This table contains 9 crystals that contain lead with their density of states near the Fermi level, Debye temperature and mean nearest-neighbour distance, calculated with r2SCAN in the unnamed plane-wave code.

```
crystal	DOS within 0.2 eV of the Fermi level (states/eV per atom)	elastic Debye temperature (K)	mean nearest-neighbour distance (Å)
YPb3 (Cu3Au type)	0.6	106	3.4369
AuPb (NiAs type)	0.3	128	2.9096
Ac2ZnPb (Heusler)	0.9	142	3.5099
PdPb (NiAs type)	0.5	169	2.8090
PtPb (NiAs type)	0.5	180	2.8045
CdCu2PbTeS3 (Cm)	0.3	210	2.4056
IrPb (NiAs type)	0.4	220	2.7780
GePb4C3 (P-43m)	0.1	241	2.3941
NbPbO3 (cubic perovskite)	0.4	312	2.1974
```

Crystals with a higher Debye temperature tend to have a smaller mean nearest-neighbour distance. Ac2ZnPb departs from the tendency relative to YPb3: Debye temperature 142 K against 106 K, mean nearest-neighbour distance 3.5099 Å against 3.4369 Å. Its mean nearest-neighbour distance is thus larger although its Debye temperature is higher. The highest Debye temperature in the table is that of NbPbO3 (312 K), the lowest that of YPb3 (106 K).